**Calculated elastic constant C13 and elastic constant C12 of crystals that contain germanium**

The table holds calculated elastic constant C13 and elastic constant C12 of 9 crystals that contain germanium. Method: SevenNet-l3i5. Program: SevenNet. Unlike the other values, the mean atomic mass is fixed by the formula.

| crystal | mean atomic mass (u) | C13 (GPa) | C12 (GPa) |
|---|---|---|---|
| LaSiGe (I-4m2) | 79.9 | 57.0 | 52.74 |
| Co2Ni2SiGe (P3m1) | 56.0 | 125.8 | 236.35 |
| Ir6GePb (P-6m2) | 179.1 | 183.6 | 130.08 |
| Ni2Pd2SiGe (P-6) | 71.8 | 156.2 | 147.61 |
| GeSb2Te2Se2 (R-3m) | 104.2 | 42.4 | 37.75 |
| GeSn2C (P-4m2) | 80.5 | 63.5 | 65.11 |
| Si3Ge5Sn2 (R3m) | 68.5 | 47.2 | 50.74 |
| Si2Ge3Pb (I-4m2) | 80.2 | 53.7 | 46.05 |
| Co4SiGe3 (R3) | 60.2 | 106.3 | 133.10 |

Sorted by elastic constant C12, the crystals show a mostly rising elastic constant C13. A crystal with a higher elastic constant C12 usually has a higher elastic constant C13. Co2Ni2SiGe and Ir6GePb break the trend. The elastic constant C12 is higher for Co2Ni2SiGe (236.35 GPa) than for Ir6GePb (130.08 GPa). The elastic constant C13 is lower for Co2Ni2SiGe (125.8 GPa) than for Ir6GePb (183.6 GPa). The elastic constant C13 is highest for Ir6GePb (183.6 GPa) and lowest for GeSb2Te2Se2 (42.4 GPa).